**Films with (001) faces: density of states near the Fermi level and work function**

This covers 12 films with (001) faces. For each one the table gives density of states near the Fermi level and work function, calculated with PBE in GPAW. Before these runs, the structures were relaxed with a different method, PBEsol.

```
crystal        crystal structure    film  DOS within 0.2 eV of the Fermi level (states/eV per atom)  work function (eV)
VS(001)                     Pnma   5.7 Å                                                       0.87                4.45
FeB(001)                    Pnma   5.9 Å                                                       0.59                4.72
Ti2N(001)               I4_1/amd   4.4 Å                                                       0.57                3.29
TiSi2(001)                  Fddd  10.6 Å                                                       0.56                3.71
ScSe(001)              rock salt   8.1 Å                                                       0.54                2.95
PtSi(001)                   Pnma   5.9 Å                                                       0.52                4.68
Al5Co(001)                  P2/m  19.4 Å                                                       0.49                4.08
NbC(001)               rock salt   8.9 Å                                                       0.39                3.55
Al12Mo(001)                 Im-3   7.5 Å                                                       0.39                4.06
Li2AgSn2(001)           I4_1/amd  19.8 Å                                                       0.38                3.83
WSi2(001)                 I4/mmm  15.6 Å                                                       0.36                4.51
Au(001)                      fcc   4.1 Å                                                       0.30                4.84
```

There is no clear trend between work function and density of states near the Fermi level in these crystals. VS(001) has the highest density of states near the Fermi level, at 0.87 states/eV per atom. Au(001) has the lowest, at 0.30 states/eV per atom.